Exercise: formation energy and mean nearest-neighbour distance for a set of crystals of three elements

The table below lists the formation energy and mean nearest-neighbour distance of 10 crystals of three elements, all calculated with PBE in VASP.

```
crystal           formation energy (eV/atom)  mean nearest-neighbour distance (Å)
Cd3Cu3P4 (P-42m)                        0.16                               2.4636
Ga3In2P5 (I-4m2)                       -0.32                               2.4482
YPt2Sb2 (I4/mmm)                       -0.56                               2.8152
ZrHf3Si8 (Amm2)                        -0.59                               2.5734
ZrWN2 (P4/mmm)                         -0.74                               2.2330
TiTa2C3 (I4/mmm)                       -0.78                               2.1793
NbSO (Cmmm)                            -1.66                               2.1912
ZrGe3O8 (Cm)                           -1.94                               1.8519
LaSbO3 (P2_1/m)                        -2.40                               2.1228
Na2Si2O5 (Ccc2)                        -2.52                               1.7795
```

Crystals with a higher formation energy tend, on the whole, to have a larger mean nearest-neighbour distance as well. Compare Cd3Cu3P4 with YPt2Sb2: Cd3Cu3P4 has the higher formation energy, 0.16 eV/atom as against -0.56 eV/atom, and yet its mean nearest-neighbour distance (2.4636 Å) is smaller than that of YPt2Sb2 (2.8152 Å). The mean nearest-neighbour distance is largest for YPt2Sb2 (2.8152 Å) and smallest for Na2Si2O5 (1.7795 Å).